Calculated distance to the site's neighbours, substitution energy and change in volume per atom for tellurium-doped crystals

This table gives calculated distance to the site's neighbours, substitution energy and change in volume per atom of 9 tellurium-doped crystals. The calculations were done with PET-OMat-S in UPET.

```
crystal      crystal structure                                                               defect  mean distance to neighbours (Å)  substitution energy (eV)  change in volume (%)
Ni3Sn2S2                  R-3m                                           Te-doped, cell of 28 atoms                             2.48                      0.98                 2.222
Al4SbAsP2                  R3m                                           Te-doped, cell of 32 atoms                             2.69                     −0.42                −0.042
TiSn3S8                   R-3m                                           Te-doped, cell of 24 atoms                             2.91                      0.61                 2.694
Al3GaSb2AsP                 Pm                                           Te-doped, cell of 32 atoms                             2.76                     −0.21                 0.281
SbO2                      C2/c                                           Te-doped, cell of 36 atoms                             2.05                      1.68                −0.617
Al4AsP3                   Amm2  Te-doped, −1.2% biaxial strain in the (001) plane, cell of 32 atoms                             2.64                      0.75                 0.650
ZnSnAs2                    R3m                                           Te-doped, cell of 28 atoms                             2.76                     −0.30                 2.304
CdGeP2                   I-42d                                           Te-doped, cell of 32 atoms                             2.78                      0.42                 2.654
Ti3Se4                  P6_3/m                                           Te-doped, cell of 28 atoms                             2.76                      0.81                 1.134
```

A larger change in volume per atom tends to come with a larger distance to the site's neighbours. The trend does not always hold. Te-doped Ni3Sn2S2 has a larger change in volume per atom than Te-doped Al3GaSb2AsP (2.222 % against 0.281 %), yet its distance to the site's neighbours is smaller: 2.48 Å compared with 2.76 Å. At 2.694 %, the change in volume per atom of Te-doped TiSn3S8 is the largest in the table. At −0.617 %, that of Te-doped SbO2 is the smallest.